**Computed bulk modulus and shear modulus for a set of crystals that contain gallium**

We calculated the bulk modulus and shear modulus of 12 crystals that contain gallium with MACE-MPA-0+D3(BJ) in MACE. The results are collected in the table below. Only the mean atomic mass does not come from the calculations. It is computed from the formula.

```
crystal      structure  mean atomic mass (u)  bulk modulus (GPa)  shear modulus (GPa)
Ga8GeSnO16         P-1                 38.66               146.5                   68
GaInCdO4          Imma                 51.56               138.6                   45
Al7Ga2InP10         Pm                 37.64                94.3                   41
AlGaInP3        C222_1                 50.74                87.2                   39
GaInP2            P3m1                 61.62                74.5                   33
AlGaIn8As10         Cm                 88.22                60.3                   22
Ga2In2SbAs3         Pm                 89.45                57.0                   24
GaIn3Sb2As2      P-4m2                100.94                52.4                   20
LiGa2AgSe4         I-4                 71.27                45.4                   15
GaSe            P6_3mc                 74.35                37.2                   22
Ga4Se3S             Cm                 68.48                36.6                   20
Ga3Te2Se            Cm                 90.56                25.1                   14
```

Ga8GeSnO16 has the highest shear modulus, 68 GPa. Ga3Te2Se has the lowest, 14 GPa. In general, the bulk modulus is higher where the shear modulus is higher, although there are exceptions. GaSe and GaIn3Sb2As2 do not follow this tendency. GaSe has the higher shear modulus (22 GPa against 20 GPa), but its bulk modulus is lower (37.2 GPa against 52.4 GPa). The mean shear modulus is 18 GPa for the 4 crystals that contain selenium and 36 GPa for the crystals that do not.